Calculations with PET-OMAD-S in UPET were carried out for 10 crystals of three elements. The table gives the resulting Young's modulus, volume per atom and bulk modulus.

\begin{tabular}{lrrr}
\hline
crystal & Young's modulus (GPa) & volume per atom (Å³) & bulk modulus (GPa) \\
\hline
Rb4Br3F (Pm-3m) & 21.1 & 37.0 & 15.2 \\
Si2GeSn (P4/mmm) & 84.4 & 19.6 & 79.3 \\
SiGe4Sn3 (P-43m) & 64.3 & 26.5 & 54.4 \\
CaMg10Cd (P6/mmm) & 40.3 & 25.4 & 30.4 \\
ScAl3N4 (Cm) & 203.1 & 11.3 & 175.3 \\
Sr3SnTe4 (Pm-3m) & 53.0 & 34.8 & 36.9 \\
PtIrSi2 (Pmc2\_1) & 220.7 & 14.5 & 202.5 \\
Pd2SiGe (Pmc2\_1) & 141.6 & 15.2 & 146.6 \\
LiMg2Pt (Heusler) & 89.4 & 16.1 & 71.7 \\
Hf4CN2 (Cmme) & 311.9 & 13.3 & 211.5 \\
\hline
\end{tabular}

- Of the crystals in the table, Hf4CN2 has the highest Young's modulus (311.9 GPa) and Rb4Br3F the lowest (21.1 GPa).
- There is a general tendency for the bulk modulus to be higher in crystals whose Young's modulus is higher.
- The tendency does not hold for LiMg2Pt and Si2GeSn. Although the Young's modulus of LiMg2Pt is higher (89.4 GPa, compared with 84.4 GPa), its bulk modulus of 71.7 GPa is lower than the 79.3 GPa of Si2GeSn.